We calculate the elastic constant C44, longitudinal speed of sound and minimum direct gap of 13 crystals that contain aluminium with PBEsol, using the unnamed plane-wave code, and collect the results in the table below.

| crystal | C44 (GPa) | longitudinal speed of sound (km/s) | minimum direct gap (eV) |
|---|---|---|---|
| SrZrAl2O6 (P4/mmm) | 148.54 | 8.48 | 2.318 |
| YAlN2 (P4/mmm) | 147.36 | 8.63 | 0.483 |
| AlGa2In2N5 (I-4m2) | 112.04 | 6.71 | 0.833 |
| ScAl2InN4 (I-4) | 109.60 | 7.64 | 2.780 |
| MgZrAl2O6 (P4/mmm) | 99.14 | 8.95 | 2.659 |
| Al3GaInN5 (R3m) | 76.67 | 7.98 | 1.086 |
| LiAlO2 (R-3m) | 65.34 | 9.25 | 6.491 |
| AlIn5N6 (P31m) | 55.11 | 5.91 | 0.261 |
| Al2GaB3P6 (P3m1) | 52.61 | 8.26 | 0.692 |
| Al2InAs2P (I-4m2) | 46.03 | 5.38 | 1.178 |
| AlGa2In3P6 (P31m) | 31.69 | 5.43 | 0.961 |
| AlAgSiS4 (I-4) | 28.20 | 4.62 | 2.986 |
| Mg2AlAgS4 (I-42m) | 26.81 | 5.50 | 2.456 |

- The table shows a tendency for the elastic constant C44 to increase with the longitudinal speed of sound.
- A comparison of LiAlO2 and AlGa2In2N5 runs against this tendency. LiAlO2 has the higher longitudinal speed of sound of the two (9.25 km/s against 6.71 km/s), while its elastic constant C44 (65.34 GPa) is lower than that of AlGa2In2N5 (112.04 GPa).
- Another exception concerns MgZrAl2O6 and SrZrAl2O6. The longitudinal speed of sound of MgZrAl2O6 reaches 8.95 km/s, while that of SrZrAl2O6 is 8.48 km/s, but the elastic constant C44 of MgZrAl2O6 is lower at 99.14 GPa compared with 148.54 GPa for SrZrAl2O6.

These results say nothing about whether all the crystals can be made. Some of them have never left the page.